We calculated the density and volume per atom of 11 crystals that contain tantalum using PBE as implemented in VASP 6.6.1, and the results are collected in the following table. Do not count the mean atomic mass among the results. You can work it out from the formula.

```
crystal	density (g/cm³)	mean atomic mass (u)	volume per atom (Å³)
Ta2W (C2/m)	17.31	181.9	17.45
Ta3N (P-3m1)	15.46	139.2	14.95
TiTa7 (Cmmm)	15.05	164.3	18.13
Ta5Si (F-43m)	13.78	155.5	18.74
ZrTa3N4 (Pm-3m)	12.85	86.3	11.15
TaN (Pm-3m)	12.65	97.5	12.80
Ta3I2 (R-3c)	11.18	159.3	23.66
Ta4Ga (P6/mmm)	8.80	158.7	29.95
TaGa2 (fluorite)	8.77	106.8	20.23
CsTaB (Immm)	4.67	108.2	38.47
TaAl4 (Im-3m)	4.23	57.8	22.70
```

Start with the extremes. CsTaB has the largest volume per atom in the table, at 38.47 Å³. ZrTa3N4 has the smallest, at 11.15 Å³. Now compare density and volume per atom. Crystals with a higher density mostly have a smaller volume per atom. This is a tendency, not a strict rule. The trend does not hold for every pair. Compare Ta2W with ZrTa3N4. The density of Ta2W is 17.31 g/cm³, that of ZrTa3N4 is 12.85 g/cm³. But the volume per atom of Ta2W is larger, at 17.45 Å³ against 11.15 Å³. Why is Ta2W the denser one? Not because its atoms are packed closer. Its volume per atom is in fact larger. Its atoms are simply heavier, with a mean mass of 181.9 u against 86.3 u for ZrTa3N4. In this table, 3 crystals contain nitrogen. Their mean volume per atom is 12.97 Å³. The remaining crystals average 23.67 Å³.